Runs with PBE in the unnamed code give the band gap and density of 11 crystals that contain selenium shown below. Mean atomic masses come from the chemical formulas, not from the calculations.

```
crystal        structure  mean atomic mass (u)  band gap (eV)  density (g/cm³)
MnNi6Se8           Fm-3m                 69.26          0.000              6.9
KGdIr2Se6         P4/mmm                105.46          0.000              7.3
Zr2Hf2Si4SeS3       I4mm                 68.91          0.000              6.6
ZnSn2Te2Se          P3m1                106.16          0.240              5.7
Cd4TeSe2S             Pm                 95.91          0.247              5.3
MnSe                R-3m                 66.95          0.598              5.7
LuCuSeS           I4_1md                 87.39          0.902              7.0
Zn3Cd2PbSe6           Cm                 91.83          1.234              5.6
AlInHgSe2S2           C2                 80.64          1.280              5.0
Si3SnSe7S             P1                 65.65          1.818              3.8
Li3PSe2S2        P-42_1m                 34.23          1.994              2.6
```

With almost equal densities (5.7 g/cm³ and 5.6 g/cm³), ZnSn2Te2Se and Zn3Cd2PbSe6 still differ clearly in band gap: 0.240 eV against 1.234 eV. Crystals with a higher density tend to have a smaller band gap. Exceptions exist, among them LuCuSeS and ZnSn2Te2Se. The density of LuCuSeS is higher (7.0 g/cm³ versus 5.7 g/cm³), while its band gap is larger (0.902 eV versus 0.240 eV).